### Mean nearest-neighbour distance, effective hole mass and minimum direct gap of crystals of space group Cm

Here you find 8 crystals of space group Cm, each with its mean nearest-neighbour distance, effective hole mass and minimum direct gap. These numbers come from PBEsol calculations run in GPAW.

| crystal | mean nearest-neighbour distance (Å) | hole mass (mₑ) | minimum direct gap (eV) |
|---|---|---|---|
| SiGeSnN4 | 1.906 | 0.652 | 1.10 |
| Al5InP6 | 2.378 | 0.320 | 1.66 |
| Al5InAs2P4 | 2.400 | 0.351 | 1.71 |
| ZnPbS2 | 2.407 | 0.432 | 1.45 |
| Zn3CdTe4 | 2.640 | 0.179 | 1.00 |
| Ba4Y2ScGaSe10 | 2.766 | 0.436 | 1.03 |
| CsK3Se6 | 2.781 | 1.366 | 0.94 |
| Rb2Ge2I3Br3 | 2.905 | 0.050 | 0.44 |

The mean nearest-neighbour distance and the minimum direct gap tend to move in opposite directions: where the mean nearest-neighbour distance is larger, the minimum direct gap is usually smaller. Al5InAs2P4 and SiGeSnN4 go against this tendency. With a mean nearest-neighbour distance of 2.400 Å, Al5InAs2P4 is above SiGeSnN4 (1.906 Å), while the minimum direct gap of Al5InAs2P4, 1.71 eV, is larger than that of SiGeSnN4, 1.10 eV. The mean nearest-neighbour distance is largest for Rb2Ge2I3Br3 (2.905 Å) and smallest for SiGeSnN4 (1.906 Å).